### Crystals of space group R-3m that contain germanium: density, density of states near the Fermi level and volume per atom

Below are 10 crystals of space group R-3m that contain germanium with their density, density of states near the Fermi level and volume per atom, all computed at the PBEsol level using GPAW.

```
crystal    density (g/cm³)  DOS within 0.2 eV of the Fermi level (states/eV per atom)  volume per atom (Å³)
Si3Ge                2.913                                                       0.46                 22.36
ZnGeS2               4.825                                                       0.09                 17.39
ZnGeSe2              6.198                                                       0.17                 19.82
ZrTiGe2              6.458                                                       0.26                 18.28
NiRuGe4              7.828                                                       0.47                 15.92
Co3Ge2Se2            7.970                                                       0.66                 14.29
NiGe                 8.517                                                       0.66                 12.80
ZrTaGe2              9.306                                                       0.54                 18.62
Ru6GeAs             11.326                                                       1.16                 13.82
Ta2GeC              13.037                                                       0.57                 14.22
```

Crystals with a higher density of states near the Fermi level tend to have a higher density as well. Compare Si3Ge and ZnGeSe2: Si3Ge has the higher density of states near the Fermi level, 0.46 states/eV per atom against 0.17 states/eV per atom, yet its density of 2.913 g/cm³ is lower than the 6.198 g/cm³ found for ZnGeSe2. The highest density in the table belongs to Ta2GeC (13.037 g/cm³), the lowest to Si3Ge (2.913 g/cm³).